**Crystals that contain strontium: degrees of spin polarisation near the Fermi level**

Set: 9 crystals that contain strontium. Quantities: degrees of spin polarisation near the Fermi level. Source: r2SCAN+rVV10 calculations in VASP. Structures come from an earlier relaxation with PBE. The mean atomic mass was not computed in these runs. It is set by the composition.

| crystal | structure | degree of spin polarisation (%) | mean atomic mass (u) |
|---|---|---|---|
| BaSrHfRuO6 | F-43m | 100.0 | 60.05 |
| SrRuO3 | cubic perovskite | 58.5 | 47.34 |
| BaSrRu2O6 | P4/mmm | 60.8 | 52.31 |
| Sr2HfRuO6 | C2/m | 100.0 | 55.08 |
| Sr2MnRePb4 | I-4m2 | 32.4 | 155.65 |
| Sr2ZrRuO6 | P4/mmm | 86.0 | 46.35 |
| Sr2RuSnO6 | C2/m | 100.0 | 49.10 |
| SrFeCO2 | P4/mmm | 15.4 | 37.49 |
| SrTiBePb2 | P4/nmm | 23.8 | 111.78 |

Mean degree of spin polarisation near the Fermi level: 84.2 % for the 6 crystals that contain ruthenium, 23.9 % for the others. Plotted against the degree of spin polarisation near the Fermi level, the mean atomic mass shows no clear pattern.